We calculated the degrees of spin polarisation near the Fermi level of 15 crystals of three elements. The method was PBEsol, and the program was Quantum ESPRESSO 7.5. The results fill the table below. The mean atomic mass is simply worked out from the chemical formula, not from the calculations.

\begin{tabular}{lrr}
\hline
crystal & degree of spin polarisation (\%) & mean atomic mass (u) \\
\hline
NiReBi (half-Heusler) & 49.0 & 151.3 \\
Cr3Fe3Ge2 (Amm2) & 0.4 & 58.6 \\
Co4PdPt5 (P4/m) & 62.8 & 131.8 \\
Nb2VN3 (I4/mmm) & 11.9 & 46.5 \\
Ti3GaO6 (R3) & 7.9 & 30.9 \\
VFe2Si (Heusler) & 78.2 & 47.7 \\
MnMoB2 (I-4m2) & 24.5 & 43.1 \\
BaMoS3 (P6\_3/mmc) & 66.6 & 65.9 \\
Ni2ReSi (Heusler) & 3.7 & 82.9 \\
Cs2CuF6 (Fm-3m) & 99.9 & 49.3 \\
Sr3Mn2O5 (Immm) & 19.2 & 45.3 \\
MnCuAs (P4/nmm) & 19.9 & 64.5 \\
NaVSe2 (R-3m) & 100.0 & 58.0 \\
Mn3MoGe4 (R3) & 10.5 & 68.9 \\
Al2FeIr (Heusler) & 29.5 & 75.5 \\
\hline
\end{tabular}

The degree of spin polarisation near the Fermi level and the mean atomic mass vary here without a clear connection. NaVSe2 has the highest degree of spin polarisation near the Fermi level in the table, at 100.0 %. Cr3Fe3Ge2 has the lowest, at 0.4 %. Group the crystals by whether they contain vanadium. The 3 that do have a mean degree of spin polarisation near the Fermi level of 63.4 %. The others have 32.8 %.